A computational survey of densities of states near the Fermi level in crystals of three elements

Calculated values of the densities of states near the Fermi level are presented for 15 crystals of three elements. The calculations were carried out with CP2K at the PBE level. The calculations employ structures relaxed in advance with LDA. The column for mean atomic mass is taken from the formula and is not a result of the calculations.

\begin{tabular}{lrrr}
\hline
crystal & structure & mean atomic mass (u) & DOS within 0.2 eV of the Fermi level (states/eV per atom) \\
\hline
TaNbN2 & P-6m2 & 75.5 & 0.07 \\
Hg2AsI & R3m & 150.8 & 0.08 \\
In4As3N & R3m & 87.3 & 0.10 \\
ZrHf2C3 & Immm & 80.7 & 0.14 \\
NiPdGe2 & Pmc2\_1 & 77.6 & 0.29 \\
GaInPt4 & P-6m2 & 160.8 & 0.29 \\
TiWSi4 & F222 & 57.3 & 0.32 \\
ZrTi4N5 & I4/mmm & 35.3 & 0.40 \\
TaW2N3 & P-6m2 & 98.4 & 0.40 \\
Mo2P2O & R-3m & 54.0 & 0.55 \\
BaFe2S4 & I4/m & 53.9 & 0.62 \\
NbRuO4 & Cmmm & 43.0 & 0.66 \\
Mg3Zr3Tl2 & Amm2 & 94.4 & 0.74 \\
Fe2CoCu & Pmmm & 58.5 & 0.82 \\
ZrHfAl & Ima2 & 98.9 & 1.02 \\
\hline
\end{tabular}

Comparison of the mean atomic mass with the density of states near the Fermi level reveals no consistent trend across these crystals. Across the table, the density of states near the Fermi level spans from 0.07 states/eV per atom in TaNbN2 up to 1.02 states/eV per atom in ZrHfAl.